Change in volume per atom and distance to the site's neighbours in a set of point defects in crystals that contain phosphorus

For 11 point defects in crystals that contain phosphorus, the change in volume per atom and distance to the site's neighbours were calculated with r2SCAN, using VASP, and are listed in the table.

```
crystal    crystal structure                      defect  change in volume (%)  mean distance to neighbours (Å)
Al3Ga2P5                 R3m                    16.7% Si                −0.712                           2.2782
Ga2InBP4                Pmm2                      25% Zn                −0.893                           2.3128
ZnGeP2                 I-42d                      25% Au                 0.907                           2.3958
W3Mo2P3C2               P3m1                      25% Ta                 0.941                           2.4192
Al2AsP                 P-4m2  Ge-doped, cell of 32 atoms                 0.315                           2.4695
TaP                   I4_1md                    5.56% Nb                 0.138                           2.5347
Ga4Sb3P                P-43m                    8.33% Se                −0.333                           2.5926
In5SbP4                I-4m2                       25% S                 2.805                           2.6334
In3AsP2                 Pmm2  Se-doped, cell of 24 atoms                 2.458                           2.7400
Al4As3P                 Pmm2                    12.5% Pb                 4.888                           2.7582
Li2CuP              P6_3/mmc  Pb-doped, cell of 32 atoms                 5.614                           2.8896
```

Among these crystals, Pb-doped Li2CuP has the largest change in volume per atom (5.614 %) and Ga2InBP4 with 25% Zn the smallest (−0.893 %). As a rule, the change in volume per atom is larger where the distance to the site's neighbours is larger, though the trend is not strict. One exception is Ga4Sb3P with 8.33% Se. Its distance to the site's neighbours of 2.5926 Å is larger than the 2.3958 Å of ZnGeP2 with 25% Au, but its change in volume per atom, −0.333 %, is smaller than that of ZnGeP2 with 25% Au, 0.907 %. TaP with 5.56% Nb and W3Mo2P3C2 with 25% Ta also run against the tendency: TaP with 5.56% Nb has the larger distance to the site's neighbours (2.5347 Å against 2.4192 Å), yet its change in volume per atom is smaller (0.138 % against 0.941 %). Of the crystals listed, 3 contain gallium. Their mean change in volume per atom is −0.646 %, compared with 2.258 % for the others.